Using the unnamed code with PBE0, we calculated the maximum gap near the Fermi level and maximum atomic spin moment of 7 point defects in crystals that contain silicon, and the results are collected in the table. Relaxation of the structures had been done with r2SCAN ahead of these runs.

| crystal | crystal structure | defect | max. gap near the Fermi level (eV) | max. spin moment of an atom (μB) |
|---|---|---|---|---|
| MgSiO3 | R3c | Mg vacancy, cell of 39 atoms | 6.285 | 0.30 |
| K2SiF6 | Fm-3m | F vacancy, cell of 35 atoms | 5.761 | 0.09 |
| ScInSi2O7 | C2 | Zn-doped, cell of 44 atoms | 5.100 | 0.22 |
| YScSi2O7 | C2 | Al-doped, cell of 33 atoms | 4.927 | 0.63 |
| SiGeO4 | C2 | 12.5% Al | 4.923 | 0.31 |
| Y2Si2O7 | P2_1/m | Zr-doped, cell of 44 atoms | 4.859 | 0.44 |
| HfSi4C5 | I-4 | B-doped, cell of 40 atoms | 1.929 | 0.19 |

Among all entries, the Mg vacancy in MgSiO3 shows the largest maximum gap near the Fermi level (6.285 eV) and B-doped HfSi4C5 the smallest (1.929 eV). Here, maximum gap near the Fermi level and maximum atomic spin moment show no consistent connection.